# Computed band gaps for crystals of 5 elements

This entry gives the calculated band gaps for 8 crystals of 5 elements, obtained with PBE in CP2K. A separate method, r2SCAN, supplies the relaxed crystal structures used here. The calculations do not produce the mean atomic mass. The formula alone determines it.

| crystal | structure | mean atomic mass (u) | band gap (eV) |
|---|---|---|---|
| ZnAl2In2CdO8 | Imm2 | 42.1 | 1.78 |
| BaNaZrBiO6 | P4_2/mmc | 55.7 | 1.40 |
| BaNaZrBiO6 | P4/nmm | 55.7 | 1.52 |
| BaNb2Al2Pb3O12 | I4mm | 59.5 | 1.02 |
| TiNbAl2W2C2 | P3m1 | 73.3 | 0.00 |
| TaNbW2C2N2 | Pmm2 | 86.7 | 0.00 |
| AlGaInSb2As | Pm | 88.3 | 0.00 |
| Al2Ga2In2Sb5As | Pm | 92.2 | 0.00 |

The mean band gap is 1.43 eV for the 4 crystals that contain oxygen and 0.00 eV for all other entries. The band gap and the mean atomic mass mostly run in opposite directions: a larger band gap usually comes with a lower mean atomic mass.